The table lists the mean nearest-neighbour distance, density and bulk modulus of 8 crystals that contain chromium, calculated with PET-OMat-S in UPET 0.3.1. Mean atomic masses are obtained from the formulas, independently of any calculation. Whether every crystal listed here can be made is not determined by these calculations, and some are known only as calculated structures.

| crystal | structure | mean atomic mass (u) | mean nearest-neighbour distance (Å) | density (g/cm³) | bulk modulus (GPa) |
|---|---|---|---|---|---|
| CrCoSb4 | P2/m | 100 | 2.591 | 7.750 | 58 |
| Nb2CrMo3 | R-3m | 88 | 2.698 | 8.838 | 209 |
| CrGaCo2 | Heusler | 60 | 2.477 | 8.497 | 201 |
| Zr2HfCrN4 | C2/m | 59 | 2.192 | 8.645 | 242 |
| CrMoSe2C2 | P2/m | 55 | 2.116 | 6.183 | 133 |
| Sr2HfCrO6 | P4/mmm | 50 | 2.118 | 6.404 | 157 |
| Cr3CuN | Pm-3m | 47 | 2.048 | 7.168 | 193 |
| NaCr2AgF8 | Immm | 32 | 2.011 | 3.697 | 47 |

Highest value of bulk modulus: Zr2HfCrN4, 242 GPa. Lowest value: NaCr2AgF8, 47 GPa. Crystals with a higher density mostly have a higher bulk modulus as well. An exception: CrCoSb4, with a higher density than Sr2HfCrO6 (7.750 g/cm³ against 6.404 g/cm³), has a bulk modulus of 58 GPa, which is lower than the 157 GPa of Sr2HfCrO6.